### Calculated longitudinal speed of sound, transverse speed of sound and bulk modulus of crystals of space group C222

Table contents: longitudinal speed of sound, transverse speed of sound and bulk modulus of 12 crystals of space group C222, from PET-OMat-S calculations performed with UPET 0.3.1.

| crystal | longitudinal speed of sound (km/s) | transverse speed of sound (km/s) | bulk modulus (GPa) |
|---|---|---|---|
| In2SbP | 3.6 | 1.863 | 54.6 |
| CoNiSn8 | 3.5 | 1.947 | 53.1 |
| NiCu2Ru3Mo2 | 5.5 | 2.490 | 233.7 |
| Lu2FeNi3B4C2 | 5.7 | 2.727 | 189.1 |
| Al2SbAs | 5.1 | 2.942 | 57.4 |
| Ti2NbGe6 | 5.6 | 3.311 | 121.8 |
| Hf3TaSi8 | 5.8 | 3.479 | 146.1 |
| Hf3VSi8 | 6.1 | 3.612 | 141.8 |
| ZrHf2TaSi8 | 6.0 | 3.617 | 139.8 |
| Hf3NbSi8 | 6.1 | 3.657 | 142.9 |
| NbW2Si6 | 6.8 | 4.017 | 201.3 |
| TaVSi4 | 7.1 | 4.331 | 178.1 |

- A higher longitudinal speed of sound is mostly accompanied by a higher transverse speed of sound.
- Compared with CoNiSn8, In2SbP has a higher longitudinal speed of sound (3.6 km/s against 3.5 km/s), while its transverse speed of sound is lower (1.863 km/s against 1.947 km/s).
- The transverse speed of sound neither rises nor falls consistently in the series Hf3VSi8 3.612 km/s, Hf3NbSi8 3.657 km/s, Hf3TaSi8 3.479 km/s.